This table gives 12 crystals of the CsCl type with their maximum zone-centre phonon frequency without LO shift and mean nearest-neighbour distance, calculated in MACE with MACE-MPA-0. The mean atomic mass column comes from the formula, not from the calculations.

```
crystal  max. phonon at Γ, no LO shift (cm⁻¹)  mean nearest-neighbour distance (Å)  mean atomic mass (u)
BaCd                                    78.44                                3.678                 124.9
YAu                                     88.27                                3.125                 142.9
SrCd                                    90.51                                3.533                 100.0
ErCd                                    95.17                                3.217                 139.8
ZnAg                                   140.51                                2.755                  86.6
AlIn                                   148.03                                3.052                  70.9
ScRu                                   164.84                                2.786                  73.0
GaRu                                   178.77                                2.631                  85.4
FeNi                                   199.07                                2.480                  57.3
MnNi                                   222.43                                2.541                  56.8
LiPd                                   350.53                                2.596                  56.7
BeCo                                   446.71                                2.240                  34.0
```

Crystals with a larger mean nearest-neighbour distance mostly have a lower maximum zone-centre phonon frequency without LO shift, with some exceptions. LiPd and FeNi go against this: LiPd has the larger mean nearest-neighbour distance (2.596 Å against 2.480 Å) but the higher maximum zone-centre phonon frequency without LO shift (350.53 cm⁻¹ against 199.07 cm⁻¹). For GaRu and LiPd, mean nearest-neighbour distance nearly matches (2.631 Å vs 2.596 Å), but maximum zone-centre phonon frequency without LO shift does not (178.77 cm⁻¹ vs 350.53 cm⁻¹). The largest mean nearest-neighbour distance belongs to BaCd (3.678 Å), the smallest mean nearest-neighbour distance to BeCo (2.240 Å).